## Minimum direct gap, ionisation energy and electron affinity computed for a set of films that contain germanium

We calculated the minimum direct gap, ionisation energy and electron affinity of 7 films that contain germanium with HSE06. The runs were done in VASP. The table below collects the results. We used structures relaxed previously with r2SCAN.

```
crystal          crystal structure              film  minimum direct gap (eV)  ionisation energy (eV)  electron affinity (eV)
Ag2HgGeSe4(100)              I-42m             8.8 Å                    1.098                   6.191                    5.12
ZnGeN2(11-20)                  R3m             8.0 Å                    1.416                   6.106                    4.69
GeSn(001)                     Pmma  12.3 Å, H-capped                    0.569                   4.899                    4.33
ZrGeO4(010)                 P2_1/c             7.0 Å                    4.503                   8.555                    4.05
Sc2GeTe4(100)                I-4m2             5.9 Å                    1.853                   5.265                    3.84
MgGeP2(010)                 Pna2_1            12.2 Å                    2.420                   5.957                    3.80
MgSc2GeO6(010)              P2_1/c             8.0 Å                    4.529                   7.342                    2.81
```

Among these crystals, the electron affinity is largest for Ag2HgGeSe4(100) (5.12 eV). It is smallest for MgSc2GeO6(010) (2.81 eV). Crystals with a larger minimum direct gap tend to have a smaller electron affinity. The trend is not strict. An exception appears for Ag2HgGeSe4(100) and GeSn(001). Their minimum direct gaps are 1.098 eV and 0.569 eV, so the minimum direct gap of Ag2HgGeSe4(100) is larger. Their electron affinities are 5.12 eV and 4.33 eV, so the electron affinity of Ag2HgGeSe4(100) is larger. The minimum direct gap barely separates ZrGeO4(010) (4.503 eV) from MgSc2GeO6(010) (4.529 eV). The electron affinity does, with 4.05 eV against 2.81 eV.